Below are the minimum direct gaps of 10 crystals that contain indium. They were calculated with VASP 6.6.1, using r2SCAN. Before these calculations, the structures had been relaxed with PBE+D3(BJ). The mean atomic mass required no calculation. It was determined from the formula of each crystal.

```json
[
  {"crystal": "Al2InN3 (P-3m1)", "mean atomic mass (u)": 35.1, "minimum direct gap (eV)": 2.04},
  {"crystal": "ScInO3 (P3m1)", "mean atomic mass (u)": 41.6, "minimum direct gap (eV)": 1.59},
  {"crystal": "InSbPN (P3m1)", "mean atomic mass (u)": 70.4, "minimum direct gap (eV)": 0.61},
  {"crystal": "AlGa2InSe4 (P3m1)", "mean atomic mass (u)": 74.6, "minimum direct gap (eV)": 1.34},
  {"crystal": "InSe (P-6m2)", "mean atomic mass (u)": 96.9, "minimum direct gap (eV)": 0.70},
  {"crystal": "GaIn3TeSe3 (P3m1)", "mean atomic mass (u)": 97.3, "minimum direct gap (eV)": 0.75},
  {"crystal": "GaIn3Te4 (Cm)", "mean atomic mass (u)": 115.6, "minimum direct gap (eV)": 0.31},
  {"crystal": "InTe (P-6m2)", "mean atomic mass (u)": 121.2, "minimum direct gap (eV)": 0.62},
  {"crystal": "InTe (C2/m)", "mean atomic mass (u)": 121.2, "minimum direct gap (eV)": 0.46},
  {"crystal": "In2Bi2Te3Se3 (Cm)", "mean atomic mass (u)": 126.7, "minimum direct gap (eV)": 0.45}
]
```

Of all entries, the minimum direct gap of Al2InN3 was largest (2.04 eV), and that of GaIn3Te4 was smallest (0.31 eV). Crystals with a larger minimum direct gap mostly had a lower mean atomic mass.

One exception was GaIn3TeSe3: its minimum direct gap was larger than that of InSbPN (0.75 eV against 0.61 eV), yet its mean atomic mass was higher (97.3 u against 70.4 u). The mean minimum direct gap was 0.52 eV for the 5 crystals that contain tellurium, and 1.26 eV for the rest. The minimum direct gap of InSbPN (0.61 eV) was close to that of InTe (P-6m2) (0.62 eV). Their mean atomic mass, however, was clearly different, at 70.4 u and 121.2 u.